This table contains calculated densities of states near the Fermi level for 8 crystals that contain tin. Method: PBEsol+SOC. Program: GPAW. The crystal structures were relaxed beforehand with PBEsol. Mean atomic masses are taken from the formulas, not from the calculations.

| crystal | structure | mean atomic mass (u) | DOS within 0.2 eV of the Fermi level (states/eV per atom) |
|---|---|---|---|
| CdSnAs2 | R-3m | 95.24 | 0.5 |
| Si6SnC | R3m | 37.40 | 0.1 |
| Ca3SnN | Pm-3m | 50.59 | 0.7 |
| Ag2AuSn2 | Aea2 | 130.03 | 0.3 |
| Ge3SnS4 | Pmmm | 58.10 | 0.0 |
| Pt3Sn | Cu3Au type | 175.99 | 0.3 |
| Si3Ge4Sn | P3m1 | 61.69 | 0.0 |
| Ni3PdSn4 | Pm | 94.67 | 0.3 |

In this set, the mean atomic mass shows no clear dependence on the density of states near the Fermi level.